Platinum-doped crystals and their distance to the site's neighbours and change in volume per atom

For 10 platinum-doped crystals, we calculated the distance to the site's neighbours and change in volume per atom with LDA as implemented in VASP.

| crystal | crystal structure | defect | mean distance to neighbours (Å) | change in volume (%) |
|---|---|---|---|---|
| Ag | fcc | Pt-doped, cell of 27 atoms | 2.818 | -0.4 |
| AuPd | R-3m | Pt-doped, cell of 32 atoms | 2.776 | -0.3 |
| Al6CuAg | P4/mmm | Pt-doped, cell of 32 atoms | 2.766 | 0.1 |
| W | bcc | Pt-doped, cell of 32 atoms | 2.756 | 0.0 |
| Cr3Fe3Ir2 | P-6m2 | Pt-doped, cell of 24 atoms | 2.571 | 1.9 |
| AlCu3 | Fm-3m | Pt-doped, cell of 32 atoms | 2.539 | 1.2 |
| Fe7Co | Im-3m | Pt-doped, cell of 32 atoms | 2.480 | 1.9 |
| Co3NiSi8 | Pmmm | Pt-doped, cell of 24 atoms | 2.443 | 3.1 |
| GaCuSe2 | I-42d | Pt-doped, +0.75% biaxial strain in the (001) plane, cell of 32 atoms | 2.438 | 1.0 |
| VMnO4 | Cmmm | Pt-doped, cell of 24 atoms | 1.971 | 2.6 |

The change in volume per atom is largest for Pt-doped Co3NiSi8 and smallest for Pt-doped Ag. On the whole, the distance to the site's neighbours and the change in volume per atom move in opposite directions, with a larger distance to the site's neighbours mostly matching a smaller change in volume per atom. Pt-doped Cr3Fe3Ir2 and Pt-doped GaCuSe2 run against this tendency. Pt-doped Cr3Fe3Ir2 has the larger distance to the site's neighbours of the two (2.571 Å against 2.438 Å), yet its change in volume per atom is larger (1.9 % against 1.0 %). With distance to the site's neighbours values of 2.443 Å and 2.438 Å, Pt-doped Co3NiSi8 and Pt-doped GaCuSe2 are close in distance to the site's neighbours. Their change in volume per atom values, 3.1 % and 1.0 %, are clearly apart.